### Table: band gaps, crystals that contain gallium

Calculated band gaps for 10 crystals that contain gallium (DD-RSH-CAM, the unnamed code). The crystal structures used here come from relaxations done with HSE06. Mean atomic mass comes straight from the formula, not from the calculations.

```
crystal	structure	band gap (eV)	mean atomic mass (u)
ZnAlGaSiAs4	I-4	1.9	61
YGaO3	R-3c	7.2	41
Ga2CuPS2	I-4m2	2.0	50
GaCuSe2	I-42d	1.8	73
Ga2CuPSeS	C222_1	1.8	57
GaInCu2S4	I-4	2.2	55
Ga2CuPSe2	I-4m2	1.6	65
LaGaO3	R-3c	6.7	51
Ga4Cu2P2SeS3	C2	1.8	54
LaYGa2O6	R32	7.0	46
```

Range of band gap: from 1.6 eV for Ga2CuPSe2 up to 7.2 eV for YGaO3. There is a general tendency here for a higher mean atomic mass to go with a smaller band gap.

Against the trend, ZnAlGaSiAs4 has a band gap of 1.9 eV, larger than the 1.8 eV of Ga4Cu2P2SeS3, even though its mean atomic mass of 61 u is higher than the 54 u of Ga4Cu2P2SeS3. The 3 crystals that contain oxygen have a mean band gap of 7.0 eV, the others one of 1.9 eV.